We now look at 10 crystals of space group Fm-3m that contain oxygen. Their minimum direct gap, lattice parameter a and effective electron mass, as given below, come from PBEsol calculations carried out in the unnamed code.

| crystal | minimum direct gap (eV) | a (Å) | electron mass (mₑ) |
|---|---|---|---|
| Ba2TaBiO6 | 2.5 | 8.570 | 0.7 |
| LiRePb2O6 | 1.5 | 7.880 | 0.7 |
| Ba2ZrTiO6 | 2.4 | 8.142 | 0.6 |
| Ca2LaNbO6 | 3.0 | 8.513 | 0.6 |
| SrCaTi2O6 | 1.9 | 7.734 | 0.5 |
| Sr2ZrHfO6 | 3.5 | 8.236 | 0.5 |
| Sr2MgTeO6 | 2.6 | 7.913 | 0.4 |
| Ba2MgTeO6 | 2.1 | 8.105 | 0.3 |
| Sr2HfSnO6 | 4.0 | 8.160 | 0.3 |
| SrCaSn2O6 | 1.5 | 8.079 | 0.2 |

For the lattice parameter a, the two extremes are Ba2TaBiO6, at 8.570 Å, and SrCaTi2O6, at 7.734 Å. There is a general tendency for the lattice parameter a to be larger in crystals whose minimum direct gap is larger. Not every pair follows this. Although Sr2HfSnO6 has a larger minimum direct gap than Ba2TaBiO6 (4.0 eV against 2.5 eV), its lattice parameter a is smaller (8.160 Å against 8.570 Å).

Whether every one of these crystals can be made is not something these calculations can answer. Some exist only as calculated structures.